Calculated elastic constant C11 and Young's modulus for crystals that contain aluminium

For 15 crystals that contain aluminium, the table gives the elastic constant C11 and Young's modulus as calculated with MACE-MPA-0 in MACE.

| crystal | C11 (GPa) | Young's modulus (GPa) |
|---|---|---|
| TaAlC2 (P4/mmm) | 409 | 300.4 |
| AlFe2W (Heusler) | 334 | 275.8 |
| V3Al2MoN2 (P3m1) | 313 | 245.7 |
| AlFeMo (I4mm) | 299 | 209.2 |
| LaAl2FeO6 (P4/mmm) | 252 | 105.9 |
| AlRu (P2_13) | 234 | 127.4 |
| NbAlCoCu (P4mm) | 218 | 195.2 |
| AlIn4N5 (R3m) | 202 | 136.3 |
| TiAlCuRh (F-43m) | 185 | 125.7 |
| YbGdAl2O6 (P-3m1) | 176 | 146.1 |
| Al4CoNi (P4/nmm) | 172 | 123.2 |
| AlIn5PN5 (P3m1) | 158 | 96.2 |
| AlGaTlP3 (P3m1) | 122 | 78.4 |
| LuZnAlPd (F-43m) | 120 | 39.6 |
| AlAgPbTe4 (I-4) | 24 | 18.0 |

Elastic constant C11 and Young's modulus mostly rise together: a higher elastic constant C11 usually means a higher Young's modulus. LaAl2FeO6 goes against this: its elastic constant C11 is higher than that of YbGdAl2O6 (252 GPa against 176 GPa), yet its Young's modulus is lower (105.9 GPa against 146.1 GPa). Of all entries, TaAlC2 has the highest Young's modulus (300.4 GPa) and AlAgPbTe4 the lowest Young's modulus (18.0 GPa).